## Data set of density and volume per atom for crystals with the antifluorite structure

The density and volume per atom given here for 11 crystals with the antifluorite structure were obtained by calculation, using PBE as implemented in the unnamed code. Please keep in mind that the mean atomic mass follows from the formula alone and did not come out of the calculations.

| crystal | density (g/cm³) | volume per atom (Å³) | mean atomic mass (u) |
|---|---|---|---|
| Be2C | 2.5 | 6.8 | 10.0 |
| Li2S | 1.6 | 15.5 | 15.3 |
| Mg2C | 2.5 | 13.6 | 20.2 |
| Ca2C | 2.5 | 20.7 | 30.7 |
| Ca2Sc | 1.6 | 43.6 | 41.7 |
| Co2S | 7.3 | 11.3 | 50.0 |
| Ge2Cl | 4.1 | 24.1 | 60.2 |
| Y2Zr | 4.4 | 34.1 | 89.7 |
| Cs2Be | 2.4 | 62.3 | 91.6 |
| Rb2Ir | 4.6 | 43.7 | 121.1 |
| Ba2Y | 3.3 | 61.2 | 121.2 |

Crystals with a larger volume per atom mostly have a higher mean atomic mass as well, though not in every case. Compare Li2S with Co2S. Although Li2S has the larger volume per atom (15.5 Å³, against 11.3 Å³ for Co2S), its mean atomic mass of 15.3 u is lower than the 50.0 u of Co2S. Ca2Sc and Rb2Ir are a useful pair to compare. Their volume per atom is nearly equal, 43.6 Å³ and 43.7 Å³, while the mean atomic mass differs clearly, 41.7 u and 121.1 u.

The densities here are likely slightly too low, since PBE usually gives volumes slightly larger than measured.